PBE+U calculations performed in the unnamed plane-wave code provide the density, effective electron mass and band gap of the 6 crystals that contain silicon collected here.

```json
[
  {"crystal": "Zr2SiGeO8", "structure": "Cmm2", "density (g/cm³)": 5.218, "electron mass (mₑ)": 0.83, "band gap (eV)": 2.485},
  {"crystal": "Zr2HfSiO8", "structure": "Cmm2", "density (g/cm³)": 6.140, "electron mass (mₑ)": 0.97, "band gap (eV)": 2.566},
  {"crystal": "SnSiO4", "structure": "F-43m", "density (g/cm³)": 2.561, "electron mass (mₑ)": 0.47, "band gap (eV)": 2.787},
  {"crystal": "SiGeO4", "structure": "F-43m", "density (g/cm³)": 2.369, "electron mass (mₑ)": 0.48, "band gap (eV)": 4.035},
  {"crystal": "TiSiO4", "structure": "F-43m", "density (g/cm³)": 1.843, "electron mass (mₑ)": 3.60, "band gap (eV)": 4.103},
  {"crystal": "ZrSiO4", "structure": "F-43m", "density (g/cm³)": 2.137, "electron mass (mₑ)": 0.67, "band gap (eV)": 4.891}
]
```

Density and band gap are negatively correlated in this set: crystals whose density is higher mostly have a smaller band gap. Zr2HfSiO8 and Zr2SiGeO8 run counter to this tendency. With 6.140 g/cm³, Zr2HfSiO8 has a higher density than Zr2SiGeO8 with 5.218 g/cm³, but a larger band gap: 2.566 eV compared with 2.485 eV.